In the following table, 11 crystals of space group C2 are compared by their density and Young's modulus, as calculated with PBEsol in GPAW.

```
crystal,density (g/cm³),Young's modulus (GPa)
Al3GaOs2,10.575,294.08
Al3GaRu2,7.079,266.43
LaYNb2O8,5.869,155.83
Al3GaFe2,5.713,224.07
Ga3In2As5,5.423,84.06
Ge2SnO6,4.529,35.55
Si5Ge2C3,3.844,256.09
Zn2Si2AsP3,3.802,130.89
GeC3O8,3.702,180.73
Li2Ga2TeS3,3.538,47.95
Cs2AlGaS4,3.378,21.23
```

There is a general tendency for the Young's modulus to be higher when the density is higher. Compared with Si5Ge2C3, LaYNb2O8 has a higher density (5.869 g/cm³ versus 3.844 g/cm³) but a lower Young's modulus (155.83 GPa versus 256.09 GPa), contrary to the general pattern. With almost equal density values of 3.844 g/cm³ and 3.802 g/cm³, Si5Ge2C3 and Zn2Si2AsP3 nevertheless show distinctly different Young's modulus values, 256.09 GPa and 130.89 GPa. The highest Young's modulus belongs to Al3GaOs2 (294.08 GPa), the lowest to Cs2AlGaS4 (21.23 GPa).